Computed maximum shift of a host atom, density of states near the Fermi level and defect formation energy of point defects in crystals that contain carbon

For 8 point defects in crystals that contain carbon, I calculated the maximum shift of a host atom, density of states near the Fermi level and defect formation energy with r2SCAN in the unnamed plane-wave code, and the results are in the table below.

| crystal | crystal structure | defect | max. shift of a host atom (Å) | DOS within 0.4 eV of the Fermi level (states/eV per atom) | defect formation energy (eV) |
|---|---|---|---|---|---|
| Si4Ge3SnC2 | Cm | Ge interstitial, cell of 31 atoms | 1.414 | 0.0 | 2.399 |
| Si7Ge2SnC6 | Pm | C vacancy (site 5 of 6), cell of 31 atoms | 1.341 | 0.1 | 2.173 |
| Si9C | R3m | Si vacancy (site 6 of 9), cell of 39 atoms | 1.016 | 0.1 | 3.245 |
| HfTaNbC3 | I4mm | O interstitial, cell of 31 atoms | 0.361 | 0.3 | 1.324 |
| GeC | Imm2 | Ge vacancy (site 2 of 3), cell of 29 atoms | 0.262 | 0.3 | 0.669 |
| Si4GeC2 | R3m | H interstitial, cell of 43 atoms | 0.146 | 0.1 | 0.492 |
| Zr2SiC | Pmc2_1 | H interstitial, cell of 33 atoms | 0.106 | 0.3 | 0.191 |
| Hf3GaC | Cmcm | C vacancy, cell of 29 atoms | 0.057 | 0.5 | 3.100 |

The Ge interstitial in Si4Ge3SnC2 has the largest maximum shift of a host atom in the table, at 1.414 Å, and the C vacancy in Hf3GaC the smallest, at 0.057 Å. Crystals with a larger maximum shift of a host atom mostly have a lower density of states near the Fermi level, though not in every case.

Against this, the O interstitial in HfTaNbC3 has a larger maximum shift of a host atom than the H interstitial in Si4GeC2 (0.361 Å against 0.146 Å), while its density of states near the Fermi level is higher: 0.3 states/eV per atom against 0.1 states/eV per atom. Averaged over the 5 crystals that contain silicon, the maximum shift of a host atom comes to 0.805 Å. For the rest it is 0.227 Å.

These are neutral defects. The energies assume the atoms are exchanged with the pure elements.